Each row of the table belongs to one of 17 films with (010) faces and gives electron affinity, ionisation energy and band gap, calculated with LAK in VASP 6.6.1. All structures come from an earlier relaxation with PBEsol, a different method.

```
crystal	crystal structure	film	electron affinity (eV)	ionisation energy (eV)	band gap (eV)
HfSnO4(010)	Cmmm	13.6 Å	5.212	7.7	2.5
SiGeO4(010)	Cmmm	12.3 Å	5.188	8.2	3.0
SnSiO4(010)	Pc	10.7 Å	4.994	8.4	3.4
Al2GaInSb4(010)	Cm	6.6 Å	4.627	4.9	0.2
PdSeS(010)	P2_1/c	5.8 Å	4.621	5.4	0.7
Nb2O5(010)	Pmmn	19.3 Å	4.508	6.1	1.6
AgBi2S3Cl(010)	P2_1/m	7.9 Å	4.093	5.4	1.3
GeSnTe2(010)	Cm	6.4 Å	4.043	4.4	0.4
AlB3PN3(010)	Cm	7.0 Å	3.917	5.2	1.3
AgPS3(010)	C2/m	13.5 Å	3.868	5.7	1.8
Ga2Se3(010)	Cc	17.5 Å	3.818	5.7	1.8
Zn3HgS4(010)	Cm	9.6 Å	3.766	6.3	2.5
Ta2O5(010)	Cmmm	6.5 Å	3.284	5.9	2.6
Sr2ICl3(010)	–	13 Å, I at the surface	2.730	6.9	4.2
YScIn2N4(010)	–	9 Å, Y at the surface	1.897	3.6	1.7
HfO2(010)	P2_1/c	10.3 Å	1.876	3.9	2.0
CsHClF(010)	Ima2	10.3 Å	1.499	7.1	5.6
```

CsHClF(010) shows the largest band gap here (5.6 eV), Al2GaInSb4(010) the smallest (0.2 eV). Crystals with a larger band gap mostly have a higher ionisation energy as well, though not without exceptions. HfO2(010) runs against this: its band gap is larger than that of PdSeS(010) (2.0 eV against 0.7 eV), yet its ionisation energy, 3.9 eV, is lower than the 5.4 eV of PdSeS(010). A mean band gap of 3.7 eV belongs to the 3 crystals that contain chlorine. For the remaining crystals it is 1.8 eV.